Below are 6 crystals that contain lithium. The band gaps in the table come from vdW-DF-C09 calculations run in SIESTA. These runs start from structures that had already been relaxed with r2SCAN. The mean atomic mass follows from the formula alone and was not computed.

```
crystal            mean atomic mass (u)  band gap (eV)
LiInSi2O6 (C2/c)                     27          3.725
LiMoBiO6 (Imma)                      45          1.345
Li7Pb2 (Cmmm)                        51          0.000
LiWBiO6 (Imma)                       55          1.327
LiGa2Ir (Heusler)                    85          0.000
LiBi (NiAs type)                    108          0.000
```

Split the table into the 3 crystals that contain oxygen and the others: the mean band gap is 2.132 eV for the first group and 0.000 eV for the second. There is a tendency for the band gap to be smaller where the mean atomic mass is higher. LiWBiO6 and Li7Pb2 go against this: the mean atomic mass of LiWBiO6 is higher (55 u against 51 u), yet its band gap is larger (1.327 eV against 0.000 eV).